Crystals of four elements and their calculated mean nearest-neighbour distance and minimum direct gap

For 8 crystals of four elements, we calculated the mean nearest-neighbour distance and minimum direct gap with r2SCAN, using the unnamed code, and collect the results in the following table. The column with the mean atomic mass contains no calculated values. These follow from the formula of each crystal.

| crystal | structure | mean nearest-neighbour distance (Å) | mean atomic mass (u) | minimum direct gap (eV) |
|---|---|---|---|---|
| BaCdPF | P4/nmm | 2.675 | 74.93 | 1.45 |
| YScTa2O8 | C2 | 1.950 | 51.98 | 4.49 |
| KLuMgH6 | P3m1 | 2.008 | 27.16 | 2.69 |
| Ba2YInTe5 | Cmc2_1 | 3.028 | 124.04 | 1.11 |
| Zn3Al2SnO8 | Cm | 1.922 | 35.49 | 2.37 |
| YScInN3 | Imm2 | 2.298 | 48.45 | 1.97 |
| Cs2RbGe3I9 | P-3m1 | 3.210 | 114.09 | 0.57 |
| Zn2BeTeSe2 | P3m1 | 2.376 | 70.89 | 1.88 |

Among the crystals in the table, YScTa2O8 has the largest minimum direct gap (4.49 eV) and Cs2RbGe3I9 has the smallest minimum direct gap (0.57 eV). In most cases, a larger minimum direct gap goes together with a smaller mean nearest-neighbour distance. The trend does not hold for YScTa2O8 and Zn3Al2SnO8. Although YScTa2O8 has the larger minimum direct gap of the two (4.49 eV against 2.37 eV), its mean nearest-neighbour distance is larger than that of Zn3Al2SnO8 (1.950 Å against 1.922 Å).